Results for crystals that contain boron: band gap, static permittivity and volume per atom

For 6 crystals that contain boron, the band gap, static permittivity and volume per atom were calculated with r2SCAN+D3(BJ)-ATM, using the unnamed code, and are collected in the table.

\begin{tabular}{lrrrr}
\hline
crystal & structure & band gap (eV) & static relative permittivity & volume per atom (Å³) \\
\hline
BSb & zinc blende & 0.849 & 11 & 17.889 \\
BAs & zinc blende & 1.367 & 9 & 13.557 \\
B2AsP & P-4m2 & 1.283 & 9 & 12.523 \\
BP & zinc blende & 1.399 & 9 & 11.566 \\
BN & zinc blende & 5.009 & 7 & 5.854 \\
BN & wurtzite & 5.745 & 7 & 5.870 \\
\hline
\end{tabular}

Crystals with a larger band gap mostly have a lower static permittivity. Of the listed crystals, BN (wurtzite) has the largest band gap, at 5.745 eV, and BSb the smallest, at 0.849 eV. The band gap decreases steadily down the group in the series BN (zinc blende) 5.009 eV, BP 1.399 eV, BAs 1.367 eV, BSb 0.849 eV, in which only one element is varied.